Band gaps for a set of crystals of space group I-42d

For 9 crystals of space group I-42d I computed the band gaps with LDA (VWN) in FLEUR MaX-R8.1, and the results are collected in the table below. The geometries used here come from an earlier relaxation with r2SCAN. The mean atomic mass given in the table is derived from the formula alone.

| crystal | band gap (eV) | mean atomic mass (u) |
|---|---|---|
| CuPN2 | 1.850 | 30.6 |
| AlAgS2 | 1.758 | 49.7 |
| MgSiAs2 | 1.133 | 50.6 |
| AlAuS2 | 0.676 | 72.0 |
| SiPbP2 | 0.000 | 74.3 |
| CdGeAs2 | 0.000 | 83.7 |
| CdSnAs2 | 0.000 | 95.2 |
| In2SnTe | 0.000 | 119.0 |
| Lu2SnTe | 0.277 | 149.1 |

Crystals with a larger band gap tend to have a lower mean atomic mass, though the trend is not strict. One pair that goes against the trend is Lu2SnTe and SiPbP2. The band gap is 0.277 eV for Lu2SnTe and 0.000 eV for SiPbP2, while the mean atomic mass is 149.1 u and 74.3 u, so the mean atomic mass of Lu2SnTe is higher despite its larger band gap. The 3 crystals that contain tin have a mean band gap of 0.092 eV, against 0.903 eV for the rest.